For 6 crystals of two elements, the table shows minimum optical phonon frequency and volume per atom. These are results of LDA calculations run in SIESTA. Mean atomic mass is not a calculated result. It follows from the formula.

| crystal | structure | min. optical phonon at Γ (cm⁻¹) | mean atomic mass (u) | volume per atom (Å³) |
|---|---|---|---|---|
| Mg3As2 | Pn-3m | −60.87 | 44.55 | 23.091 |
| Bi2Te3 | R-3m | 46.67 | 160.15 | 33.177 |
| InP | wurtzite | 50.83 | 72.90 | 25.110 |
| PtSb2 | Pa-3 | 75.02 | 146.20 | 22.388 |
| ScNi2 | cubic Laves | 112.91 | 54.11 | 12.653 |
| TiAg | P4/nmm | 148.57 | 77.87 | 16.082 |

- As a rule, though with exceptions, a crystal with a higher minimum optical phonon frequency here has a smaller volume per atom.
- Bi2Te3 goes against this. Its minimum optical phonon frequency is higher than that of Mg3As2 (46.67 cm⁻¹ against −60.87 cm⁻¹), yet its volume per atom is larger (33.177 Å³ against 23.091 Å³).
- TiAg has the highest minimum optical phonon frequency in the table, at 148.57 cm⁻¹, and Mg3As2 the lowest, at −60.87 cm⁻¹.

The table lists imaginary frequencies as negative values. Where one appears, the structure is not stable in this form.